Computed maximum shift of a host atom, outward shift of the neighbours and defect formation energy of silicon vacancies

The table lists maximum shift of a host atom, outward shift of the neighbours and defect formation energy for 17 silicon vacancies. All values were calculated with SevenNet-l3i5+D3(BJ) in SevenNet.

| crystal | crystal structure | defect | max. shift of a host atom (Å) | mean outward shift of neighbours (Å) | defect formation energy (eV) |
|---|---|---|---|---|---|
| TiSi2O6 | C222 | Si vacancy, cell of 35 atoms | 1.2 | -0.301 | 13.122 |
| LaTaSi2O8 | I-4m2 | Si vacancy (site 1 of 2), cell of 35 atoms | 0.5 | -0.244 | 10.228 |
| ZrSiO4 | Imm2 | Si vacancy, cell of 35 atoms | 2.0 | -0.186 | 13.091 |
| SiO2 | I-42d | Si vacancy, cell of 23 atoms | 0.3 | -0.137 | 7.357 |
| Si2SnO6 | C2/c | Si vacancy, cell of 35 atoms | 0.3 | -0.061 | 14.967 |
| W2MoSi6 | C222 | Si vacancy (next to 1 Mo, 5 Si and 4 W), cell of 35 atoms | 0.2 | -0.058 | 1.221 |
| WSi2 | P6_222 | Si vacancy, cell of 26 atoms | 0.2 | -0.042 | 0.521 |
| Ru2SiGe | P2_1 | Si vacancy, cell of 31 atoms | 0.2 | -0.028 | 2.777 |
| CoSi | P2_13 | Si vacancy, cell of 31 atoms | 0.1 | -0.010 | 0.637 |
| ZrHfSi2O8 | I-4m2 | Si vacancy (site 2 of 2), cell of 35 atoms | 0.1 | 0.090 | 14.694 |
| SiGeN2O | Cm | Si vacancy, cell of 29 atoms | 0.3 | 0.109 | 12.748 |
| Si3N4 | P6_3/m | Si vacancy, cell of 41 atoms | 0.2 | 0.112 | 8.561 |
| Y2Si2O7 | C2/m | Si vacancy, cell of 32 atoms | 0.6 | 0.123 | 15.664 |
| Si4SnC5 | I-4 | Si vacancy, cell of 29 atoms | 0.3 | 0.157 | 7.173 |
| SiC | P6_3mc | Si vacancy (site 1 of 2), −1.5% biaxial strain in the (0001) plane, cell of 31 atoms | 0.2 | 0.185 | 6.719 |
| HfSiO4 | Cmmm | Si vacancy, cell of 23 atoms | 0.6 | 0.371 | 11.862 |
| HfSiC2 | R3m | Si vacancy, cell of 27 atoms | 0.7 | 0.576 | 5.881 |

In this table the defect formation energy and the outward shift of the neighbours show no clear relation. All defects here carry no charge. Atoms are exchanged with the pure elements in the energy reference.